### On the ionisation energy and electron affinity of sheets that contain antimony

We calculated the ionisation energy and electron affinity of 7 sheets that contain antimony with PBE+D3(BJ), using the unnamed plane-wave code, and the results are given below.

| crystal | form | ionisation energy (eV) | electron affinity (eV) |
|---|---|---|---|
| BiSbN2F2 | 2 layers | 6.46 | 4.61 |
| MgSbSe3 | 3 layers | 5.89 | 4.95 |
| BiSbS3 | 3 layers | 5.80 | 5.18 |
| BiSbTeSe2 | single layer | 5.58 | 4.67 |
| BiSbTe2Se | 2 layers | 4.92 | 4.45 |
| Sb2Te2Se | single layer | 4.88 | 4.20 |
| BiSbTe3 | 3 layers | 4.73 | 4.38 |

BiSbN2F2 had the highest ionisation energy, 6.46 eV, and BiSbTe3 the lowest, 4.73 eV. Crystals with a larger electron affinity mostly had a higher ionisation energy as well. One exception was BiSbS3: its electron affinity was larger than that of BiSbN2F2 (5.18 eV against 4.61 eV), yet its ionisation energy was lower (5.80 eV against 6.46 eV).